Crystals of space group P-4m2: maximum atomic spin moment, density of states near the Fermi level and degree of spin polarisation near the Fermi level

For 18 crystals of space group P-4m2, the maximum atomic spin moment, density of states near the Fermi level and degree of spin polarisation near the Fermi level were calculated with PBEsol, using GPAW. The results are gathered in the table below. Unlike the other columns, the mean atomic mass does not come from the calculations but from the formula of each crystal.

\begin{tabular}{lrrrr}
\hline
crystal & max. spin moment of an atom (μB) & mean atomic mass (u) & DOS within 0.2 eV of the Fermi level (states/eV per atom) & degree of spin polarisation (\%) \\
\hline
MnCo2Ni4Ru & 2.98 & 64 & 1.266 & 6 \\
Co3Ni3Pt2 & 1.80 & 93 & 1.240 & 65 \\
Al2CuPtRu2 & 0.52 & 86 & 1.142 & 22 \\
Mn3Co3Sn2 & 2.87 & 72 & 1.138 & 51 \\
FeCo2Ni4Pd & 2.64 & 64 & 1.105 & 70 \\
Co3Cu3Pt2 & 1.78 & 95 & 1.099 & 65 \\
FeCo3Pt4 & 2.75 & 127 & 1.094 & 48 \\
Co3Ni3PtW & 0.94 & 91 & 1.071 & 43 \\
MnCo4Ni3 & 2.89 & 58 & 0.987 & 25 \\
Fe3Co3PtW & 2.32 & 90 & 0.977 & 26 \\
Co4Ni3W & 1.86 & 74 & 0.899 & 69 \\
Ca2ScMnBi4 & 3.59 & 127 & 0.635 & 57 \\
Fe3C2F & 1.19 & 35 & 0.607 & 4 \\
AlFeCu3Pd3 & 3.02 & 74 & 0.600 & 60 \\
MnAl2ReSi2 & 2.22 & 59 & 0.418 & 9 \\
MnAl2ReGe2 & 2.45 & 73 & 0.383 & 22 \\
KCrCuN2 & 1.86 & 37 & 0.355 & 58 \\
MnAl2ReSn2 & 2.56 & 89 & 0.354 & 30 \\
\hline
\end{tabular}

If we compare the maximum atomic spin moment with the degree of spin polarisation near the Fermi level, no clear pattern appears in this set of crystals.